**Table of elastic constant C12 and shear modulus for crystals of three elements**

Below are the elastic constant C12 and shear modulus of 16 crystals of three elements. They were calculated, not measured. The method was PBEsol, and the program was GPAW 26.7.0. Mean atomic masses come from the formulas alone. No calculation was needed for them.

```json
[
  {"crystal": "TaRuN", "structure": "P4/nmm", "C12 (GPa)": 280.44, "shear modulus (GPa)": 165.32, "mean atomic mass (u)": 98.68},
  {"crystal": "W2MoC3", "structure": "P-6m2", "C12 (GPa)": 244.34, "shear modulus (GPa)": 279.52, "mean atomic mass (u)": 83.28},
  {"crystal": "Ta2PtW", "structure": "P4/mmm", "C12 (GPa)": 165.91, "shear modulus (GPa)": 86.12, "mean atomic mass (u)": 185.20},
  {"crystal": "TiPtSi", "structure": "half-Heusler", "C12 (GPa)": 146.96, "shear modulus (GPa)": 73.15, "mean atomic mass (u)": 90.34},
  {"crystal": "ScTaC2", "structure": "R-3m", "C12 (GPa)": 120.29, "shear modulus (GPa)": 183.06, "mean atomic mass (u)": 62.48},
  {"crystal": "ScGaAg2", "structure": "Heusler", "C12 (GPa)": 104.14, "shear modulus (GPa)": 21.93, "mean atomic mass (u)": 82.60},
  {"crystal": "Si2GeC3", "structure": "P3m1", "C12 (GPa)": 98.47, "shear modulus (GPa)": 171.24, "mean atomic mass (u)": 27.47},
  {"crystal": "ZrPdSn", "structure": "half-Heusler", "C12 (GPa)": 97.46, "shear modulus (GPa)": 62.09, "mean atomic mass (u)": 105.45},
  {"crystal": "ZrSnO3", "structure": "cubic perovskite", "C12 (GPa)": 91.37, "shear modulus (GPa)": 77.99, "mean atomic mass (u)": 51.59},
  {"crystal": "RbLuF4", "structure": "R-3m", "C12 (GPa)": 52.04, "shear modulus (GPa)": 27.86, "mean atomic mass (u)": 56.07},
  {"crystal": "LiInGe", "structure": "half-Heusler", "C12 (GPa)": 28.04, "shear modulus (GPa)": 36.86, "mean atomic mass (u)": 64.80},
  {"crystal": "NaCuS", "structure": "P4/nmm", "C12 (GPa)": 21.65, "shear modulus (GPa)": 28.54, "mean atomic mass (u)": 39.53},
  {"crystal": "K2AgI3", "structure": "P-3m1", "C12 (GPa)": 19.89, "shear modulus (GPa)": 4.96, "mean atomic mass (u)": 94.46},
  {"crystal": "Li3BrCl2", "structure": "I4/mmm", "C12 (GPa)": 17.72, "shear modulus (GPa)": 21.99, "mean atomic mass (u)": 28.60},
  {"crystal": "BaLiBi", "structure": "P-6m2", "C12 (GPa)": 16.67, "shear modulus (GPa)": 19.80, "mean atomic mass (u)": 117.75},
  {"crystal": "CsBe4P3", "structure": "P4/mmm", "C12 (GPa)": 9.53, "shear modulus (GPa)": 43.83, "mean atomic mass (u)": 32.74}
]
```

The elastic constant C12 ranges from 9.53 GPa for CsBe4P3 to 280.44 GPa for TaRuN. The shear modulus and the elastic constant C12 tend to rise together. This holds for most, though not necessarily all, entries.

CsBe4P3 and ScGaAg2 go against this tendency. CsBe4P3 has the higher shear modulus, 43.83 GPa against 21.93 GPa. Yet its elastic constant C12 is lower, 9.53 GPa against 104.14 GPa. A further exception involves Si2GeC3 and TiPtSi. The shear modulus is 171.24 GPa for Si2GeC3 and 73.15 GPa for TiPtSi. So Si2GeC3 has the higher shear modulus. Its elastic constant C12 of 98.47 GPa is nevertheless lower than the 146.96 GPa of TiPtSi. The 3 crystals that contain tantalum have a mean elastic constant C12 of 188.88 GPa. The others have a mean of 72.94 GPa.